Calculated elastic constant C11 and mean nearest-neighbour distance of crystals of space group R3m

In this section I turn to 11 crystals of space group R3m. Their elastic constant C11 and mean nearest-neighbour distance, as listed below, come from calculations with PET-OMAD-S that I carried out in UPET.

| crystal | C11 (GPa) | mean nearest-neighbour distance (Å) |
|---|---|---|
| ZrHf3CN3 | 447.38 | 2.25 |
| Ta3Al2Si2C3 | 311.22 | 2.23 |
| Ga2In2AsN3 | 164.94 | 2.06 |
| Zn4CdS5 | 110.11 | 2.33 |
| Al2SbP | 105.61 | 2.45 |
| MgZn4Hg3S8 | 97.69 | 2.37 |
| GaIn4Sb3As2 | 78.24 | 2.68 |
| Ga2In2Sb3P | 74.04 | 2.59 |
| Mg3Hg4Se5S2 | 72.31 | 2.56 |
| SnPb4Te4Se | 69.99 | 3.15 |
| K4ZnAsP | 29.44 | 2.84 |

A higher elastic constant C11 goes, in most cases, with a smaller mean nearest-neighbour distance. Consider ZrHf3CN3 and Ga2In2AsN3. The elastic constant C11 is 447.38 GPa for ZrHf3CN3 and 164.94 GPa for Ga2In2AsN3, so ZrHf3CN3 has the higher elastic constant C11. Its mean nearest-neighbour distance, however, is larger: 2.25 Å, as against 2.06 Å. The largest mean nearest-neighbour distance in the table belongs to SnPb4Te4Se and the smallest to Ga2In2AsN3.